Worked example: volume per atom, bulk modulus and transverse speed of sound of crystals of space group P-3m1 that contain nitrogen

Below you will find 8 crystals of space group P-3m1 that contain nitrogen, together with their volume per atom, bulk modulus and transverse speed of sound. These numbers were calculated using UPET 0.3.1 and PET-OMat-S. Bear in mind that the mean atomic mass needs no calculation of this kind, since it comes straight from the formula.

| crystal | volume per atom (Å³) | bulk modulus (GPa) | transverse speed of sound (km/s) | mean atomic mass (u) |
|---|---|---|---|---|
| Sc2ZrN3 | 11.72 | 208 | 5.425 | 37.19 |
| ZrMoN2 | 11.19 | 259 | 4.300 | 53.80 |
| HfWN2 | 11.00 | 309 | 3.507 | 97.59 |
| ZrW2N3 | 10.87 | 307 | 2.517 | 83.49 |
| ZrCrN2 | 10.86 | 216 | 4.304 | 42.81 |
| Cr4W3MoN8 | 9.33 | 280 | 4.222 | 60.47 |
| ZrWN2 | 11.18 | 290 | 4.155 | 75.77 |
| ZrRu2N3 | 10.40 | 290 | 3.968 | 55.90 |

- Of the crystals in the table, HfWN2 has the highest bulk modulus, at 309 GPa, and Sc2ZrN3 has the lowest, at 208 GPa.
- There is a tendency here: the higher the transverse speed of sound, the lower the bulk modulus. It does not hold for every pair.
- Not every pair follows this. The bulk modulus of HfWN2 (309 GPa) is higher than that of ZrW2N3 (307 GPa), even though HfWN2 has a higher transverse speed of sound, 3.507 km/s against 2.517 km/s.
- For ZrCrN2 216 GPa, ZrMoN2 259 GPa, ZrWN2 290 GPa, where a single element moves down its group, the bulk modulus rises steadily from one crystal to the next.
- ZrCrN2 and Cr4W3MoN8 have nearly the same transverse speed of sound (4.304 km/s and 4.222 km/s), but their bulk modulus differs clearly: 216 GPa against 280 GPa.